Formation energies of crystals of space group P3m1

Calculations with rev-vdW-DF2, run in Quantum ESPRESSO 7.5, gave the formation energies of 9 crystals of space group P3m1, which are listed in the table. The column for mean atomic mass was filled in from the formulas, not from the calculations.

<table>
<tr><th>crystal</th><th>mean atomic mass (u)</th><th>formation energy (eV/atom)</th></tr>
<tr><td>Si6Ge3Sn2C5</td><td>42.74</td><td>0.266</td></tr>
<tr><td>InBAsN</td><td>53.64</td><td>-0.073</td></tr>
<tr><td>Ga2In2SbP3</td><td>72.97</td><td>-0.146</td></tr>
<tr><td>Ga2PI</td><td>74.33</td><td>-0.212</td></tr>
<tr><td>Ta4WN4Cl4</td><td>85.04</td><td>-0.555</td></tr>
<tr><td>HfNbSnSe6</td><td>95.99</td><td>-0.804</td></tr>
<tr><td>Zr4Te7Se</td><td>111.42</td><td>-0.840</td></tr>
<tr><td>TaMoTe3S</td><td>115.29</td><td>-0.490</td></tr>
<tr><td>InGeBi3Te7</td><td>142.30</td><td>-0.206</td></tr>
</table>

The highest formation energy in the table was found for Si6Ge3Sn2C5 (0.266 eV/atom), the lowest formation energy for Zr4Te7Se (-0.840 eV/atom). The formation energy and the mean atomic mass mostly ran in opposite directions: crystals with a higher formation energy generally showed a lower mean atomic mass. Comparing InGeBi3Te7 with Ta4WN4Cl4 went against the tendency: the formation energy of InGeBi3Te7 was higher (-0.206 eV/atom against -0.555 eV/atom), yet its mean atomic mass was higher (142.30 u against 85.04 u). Whether all of these crystals can be made was not settled by these calculations. Some of them exist only on paper.